### Distance to the site's neighbours and change in volume per atom of point defects in crystals that contain oxygen

Here we have 8 point defects in crystals that contain oxygen, and the table gives their distance to the site's neighbours and change in volume per atom as we calculate them with SevenNet-l3i5 in SevenNet 0.13.0.

| crystal | crystal structure | defect | mean distance to neighbours (Å) | change in volume (%) |
|---|---|---|---|---|
| ZrO2 | Pnma | Pd-doped, cell of 24 atoms | 2.00 | -3.6 |
| Ta2O5 | Pmmn | 25% Rh | 1.99 | -1.4 |
| WO3 | Cmcm | Mo-doped, cell of 32 atoms | 1.94 | 0.2 |
| GeO2 | Pbcn | Co-doped, cell of 24 atoms | 1.91 | 0.5 |
| Li2TaNbO6 | R3 | Zn-doped, cell of 40 atoms | 2.19 | 0.8 |
| LaCuSeO | P4/nmm | Pb-doped, cell of 32 atoms | 2.47 | 2.2 |
| Sc2Ti2O7 | C2/m | 25% Pb | 2.34 | 4.2 |
| Cs2Al2As2O7 | Imm2 | Cl-doped, cell of 26 atoms | 2.29 | 5.7 |

The table shows a clear tendency. Crystals whose distance to the site's neighbours is larger mostly have a change in volume per atom that is larger too. Take Pd-doped ZrO2 and Co-doped GeO2. The distance to the site's neighbours of Pd-doped ZrO2 is larger, 2.00 Å against 1.91 Å, but its change in volume per atom, -3.6 %, is smaller than that of Co-doped GeO2, 0.5 %. If we scan the distance to the site's neighbours column, Pb-doped LaCuSeO comes out on top and Co-doped GeO2 ends up at the bottom.